## Crystals of space group C2 compared by Debye temperature and minimum optical phonon frequency

This table contains calculated values of Debye temperature and minimum optical phonon frequency for 10 crystals of space group C2. All calculations were done in UPET using PET-OMat-S.

\begin{tabular}{lrr}
\hline
crystal & elastic Debye temperature (K) & min. optical phonon at Γ (cm⁻¹) \\
\hline
In3Au7 & 112 & 12.9 \\
ZnHg2Se3 & 120 & 29.0 \\
In2CuAuSn6 & 148 & 37.6 \\
HfAg2WO6 & 202 & 65.7 \\
Cu6TeSCl2 & 209 & 18.2 \\
V4Pd5Pt3 & 354 & 86.5 \\
TaAl2W3Mo2 & 383 & 99.7 \\
Hf2Si3Ge & 410 & 108.6 \\
Ta3Si2Ge4 & 414 & 89.5 \\
Al3GaOs2 & 426 & 110.9 \\
\hline
\end{tabular}

A higher Debye temperature usually goes together with a higher minimum optical phonon frequency in this table. The trend is broken by Cu6TeSCl2 and In2CuAuSn6. With 209 K, Cu6TeSCl2 has a higher Debye temperature than In2CuAuSn6 with 148 K, but the minimum optical phonon frequency of Cu6TeSCl2 (18.2 cm⁻¹) is lower than that of In2CuAuSn6 (37.6 cm⁻¹). Al3GaOs2 has the highest Debye temperature (426 K) and In3Au7 the lowest (112 K).